We calculated the net spin moment per atom, formation energy and volume per atom of 15 crystals that contain germanium with PBE+U, using VASP 6.6.1, and collected the results in this table. Unlike the other columns, the mean atomic mass is simply worked out from each formula.

```
crystal       structure  net moment per atom (μB)  mean atomic mass (u)  formation energy (eV/atom)  volume per atom (Å³)
Gd3Ga5Pt2Ge4       Immm                       0.0                   107                      −0.547                  19.5
Ca2MnGe2O8         P4bm                       0.0                    31                      −2.352                  14.2
Gd4Ga6FeGe6       Im-3m                       0.0                    91                      −0.463                  19.2
Ba3NiGe5O14        P321                       0.1                    46                      −2.448                  14.8
Ba2Mn5Ge3O18        P-6                       0.5                    38                      −2.064                  15.0
Eu2Cu4Si3Ge        P4mm                       0.0                    71                      −0.396                  17.5
CaEu2Al3Ge3    P6_3/mmc                       0.0                    71                      −0.490                  24.1
Ba2MnGe2O8         P4bm                       0.2                    46                      −2.450                  16.1
NaCoGe3O8            Pc                       0.3                    33                      −1.944                  15.3
Gd2Re3Si2Ge2     P2_1/c                       1.6                   119                      −0.409                  17.2
La3Fe5GeO14          P3                       0.2                    43                      −2.502                  13.5
Na2CrGe3O9           P1                       0.1                    31                      −2.079                  13.1
GdMgGe2        I4_1/amd                       0.0                    82                      −0.463                  21.8
Rb2CrGe3O9           R3                       0.1                    39                      −2.117                  16.6
RbCrGeO4           P6_3                       0.0                    39                      −2.050                  18.2
```

The largest volume per atom in the table belongs to CaEu2Al3Ge3, at 24.1 Å³, and the smallest volume per atom belongs to Na2CrGe3O9, at 13.1 Å³. In most cases, the crystals with a higher mean atomic mass also show a larger volume per atom. Not every pair fits. The mean atomic mass of Gd2Re3Si2Ge2 is higher than that of CaEu2Al3Ge3 (119 u against 71 u), and still the volume per atom of Gd2Re3Si2Ge2 is smaller (17.2 Å³ against 24.1 Å³). La3Fe5GeO14 breaks the pattern too when set against NaCoGe3O8. Its mean atomic mass is higher (43 u compared with 33 u), but the volume per atom of La3Fe5GeO14 (13.5 Å³) is smaller than that of NaCoGe3O8 (15.3 Å³). For the 9 crystals that contain oxygen, the mean volume per atom comes to 15.2 Å³. The remaining crystals average 19.9 Å³.